# The mean nearest-neighbour distance, minimum optical phonon frequency, transverse speed of sound and Young's modulus of crystals of space group Pm-3m

For 10 crystals of space group Pm-3m, the mean nearest-neighbour distance, minimum optical phonon frequency, transverse speed of sound and Young's modulus were calculated with PET-OMat-S using UPET 0.3.1, and the results are collected in the following table.

```
crystal	mean nearest-neighbour distance (Å)	min. optical phonon at Γ (cm⁻¹)	transverse speed of sound (km/s)	Young's modulus (GPa)
Fe4C	2.0366	138.6	2.53	131.2
LiCo3C	2.0127	127.5	3.63	214.7
La4Se3S	3.0259	60.8	2.03	68.0
Ru3GaC	2.1759	-38.2	3.65	333.9
La3CoBr3	3.0129	-48.1	2.09	60.5
La3AlGe	3.0998	-67.0	2.30	58.9
Zn4TeSe3	2.7480	-71.6	2.12	71.4
ZnIr3N	2.2094	-113.3	1.98	173.3
HgIr3N	2.2559	-118.2	1.54	121.2
CdIr3N	2.2472	-126.0	1.99	177.0
```

Of all the entries, Ru3GaC reaches the highest transverse speed of sound and HgIr3N the lowest transverse speed of sound, at 3.65 km/s and 1.54 km/s respectively. In most cases, a crystal with a higher transverse speed of sound also has a higher minimum optical phonon frequency. Against this trend, La3AlGe has a higher transverse speed of sound than La4Se3S (2.30 km/s and 2.03 km/s), but a minimum optical phonon frequency that is lower, -67.0 cm⁻¹ as opposed to 60.8 cm⁻¹. In the comparison of Ru3GaC with Fe4C, the tendency is broken once more. Here Ru3GaC has the higher transverse speed of sound of the two, at 3.65 km/s against 2.53 km/s, whereas its minimum optical phonon frequency of -38.2 cm⁻¹ is lower than the 138.6 cm⁻¹ of Fe4C. The transverse speed of sound shows no steady trend through ZnIr3N 1.98 km/s, CdIr3N 1.99 km/s, HgIr3N 1.54 km/s, where a single element descends its group. For LiCo3C, the transverse speed of sound is 3.63 km/s and the minimum optical phonon frequency is 127.5 cm⁻¹. For Ru3GaC, the transverse speed of sound is nearly the same at 3.65 km/s, while the minimum optical phonon frequency is clearly different at -38.2 cm⁻¹. Averaged over the 3 crystals that contain carbon, the transverse speed of sound is 3.27 km/s. For the remaining crystals the mean is 2.01 km/s.

Negative entries in the phonon frequency table denote imaginary frequencies. An imaginary frequency means that the structure is not stable in the form considered here.